Calculated values of density and minimum direct gap follow for 15 crystals that contain scandium. Method: r2SCAN. Program: VASP.

| crystal | structure | density (g/cm³) | minimum direct gap (eV) |
|---|---|---|---|
| ScTa2AlO8 | P2 | 7.141 | 4.3 |
| LuSc2AlO6 | P-6m2 | 5.346 | 4.1 |
| La2ScAlO6 | P-6m2 | 5.166 | 3.8 |
| ScCl3 | ReO3 type | 2.050 | 3.7 |
| Sc2CdO4 | spinel | 4.807 | 3.4 |
| Sc2AlInO6 | P-6m2 | 4.628 | 3.3 |
| ScGaO3 | R3m | 4.638 | 2.7 |
| Sc3AlN4 | Imm2 | 3.590 | 2.3 |
| Sc2AlIn3N6 | Pm | 6.518 | 2.2 |
| ScAuSe2 | R-3m | 6.338 | 1.7 |
| Sc3Al2BN6 | Amm2 | 3.496 | 1.5 |
| Ba4Y2ScGaSe10 | Cm | 5.080 | 1.5 |
| Y3Sc2AlN6 | Cm | 5.098 | 0.9 |
| YScGa2N4 | P4mm | 5.906 | 0.9 |
| Y2ScAlN4 | P4mm | 5.023 | 0.6 |

ScTa2AlO8 has the highest density in the table, at 7.141 g/cm³. ScCl3 has the lowest, at 2.050 g/cm³. No clear link between the minimum direct gap and the density appears in these results. Not every crystal here is known to be possible to make. Some exist only on paper. Calculations of this kind do not settle that.